**Table of mean nearest-neighbour distance and density for crystals of space group Cm that contain arsenic**

This section reports the mean nearest-neighbour distance and density of 13 crystals of space group Cm that contain arsenic. The values were calculated with MACE 0.3.16, using MACE-MPA-0. Unlike the other columns, the mean atomic mass is obtained directly from the composition.

\begin{tabular}{lrrr}
\hline
crystal & mean nearest-neighbour distance (Å) & mean atomic mass (u) & density (g/cm³) \\
\hline
Al6AsPN4 & 2.006 & 27.0 & 3.3 \\
Ga5AsP2N2 & 2.124 & 51.3 & 4.9 \\
Ga5As3P2 & 2.424 & 63.5 & 4.7 \\
Al2Ga2As3P & 2.433 & 56.1 & 4.1 \\
Al5SbAs5P & 2.459 & 55.2 & 3.9 \\
Al4GaAs5 & 2.476 & 55.2 & 3.9 \\
Al3Ga5As8 & 2.478 & 64.3 & 4.5 \\
Al5Sb2As2P & 2.478 & 55.9 & 3.7 \\
GaAlAs2 & 2.480 & 61.6 & 4.3 \\
Al2Ga2SbAs3 & 2.502 & 67.5 & 4.5 \\
Al4In2Sb3As3 & 2.572 & 77.3 & 4.5 \\
Ga4Sb3As & 2.591 & 89.9 & 5.3 \\
In3SbAsP & 2.642 & 95.4 & 5.2 \\
\hline
\end{tabular}

The densities range from 3.3 g/cm³ for Al6AsPN4 to 5.3 g/cm³ for Ga4Sb3As. A broad positive relation between mean atomic mass and density is observed: a higher mean atomic mass mostly goes with a higher density. A counterexample is GaAlAs2, whose mean atomic mass (61.6 u) is higher than that of Ga5AsP2N2 (51.3 u) but whose density (4.3 g/cm³) is lower than the value for Ga5AsP2N2 (4.9 g/cm³). GaAlAs2 is less dense than Ga5AsP2N2 despite its heavier atoms. This follows from the larger volume per atom of GaAlAs2, 23.638 Å³ against 17.406 Å³. The 9 crystals that contain aluminium have a mean density of 4.1 g/cm³, against 5.0 g/cm³ for the rest.